### A table of volumes per atom for crystals of space group R-3m that contain phosphorus

The table below collects the volumes per atom for 6 crystals of space group R-3m that contain phosphorus, computed with PET-MAD-S 1.6+D3(BJ) in UPET. As for the mean atomic mass, that's read straight off the formula rather than computed.

\begin{tabular}{lrr}
\hline
crystal & volume per atom (Å³) & mean atomic mass (u) \\
\hline
B6P & 8.6 & 14 \\
B4PN3 & 11.4 & 15 \\
BP & 11.5 & 21 \\
NaPF4 & 11.8 & 22 \\
AlP & 21.0 & 29 \\
InP & 25.4 & 73 \\
\hline
\end{tabular}

Nothing in the table has a volume per atom above that of InP, 25.4 Å³, or below that of B6P, 8.6 Å³. Every crystal sits in the same position whether we order the table by mean atomic mass or by volume per atom. Averaging the volume per atom over the 3 crystals that contain boron gives 10.5 Å³. Over the others it gives 19.4 Å³.